Crystals with the zinc-blende structure and their calculated band gaps

What you see in the table are the band gaps of 13 crystals with the zinc-blende structure, calculated with HSE06+D3(BJ) using VASP. The crystal structures were relaxed beforehand with PBE, and these calculations start from those structures. The column with the mean atomic mass needs no calculation at all. You can read it off the formula.

| crystal | band gap (eV) | mean atomic mass (u) |
|---|---|---|
| HgSe | 0.00 | 139.8 |
| GaBi | 0.00 | 139.4 |
| InSb | 0.16 | 118.3 |
| CuI | 2.56 | 95.2 |
| AlSb | 1.87 | 74.4 |
| InP | 1.22 | 72.9 |
| CuBr | 2.13 | 71.7 |
| AlAs | 2.18 | 51.0 |
| GaP | 2.34 | 50.3 |
| CuCl | 2.34 | 49.5 |
| BAs | 1.87 | 42.9 |
| GaN | 2.80 | 41.9 |
| AlP | 2.34 | 29.0 |

Roughly speaking, the crystals with the larger band gap are the ones with the lower mean atomic mass, though there are exceptions. CuI and BAs go against the trend. CuI has the larger band gap of the two (2.56 eV versus 1.87 eV), but its mean atomic mass of 95.2 u is higher than the 42.9 u we get for BAs.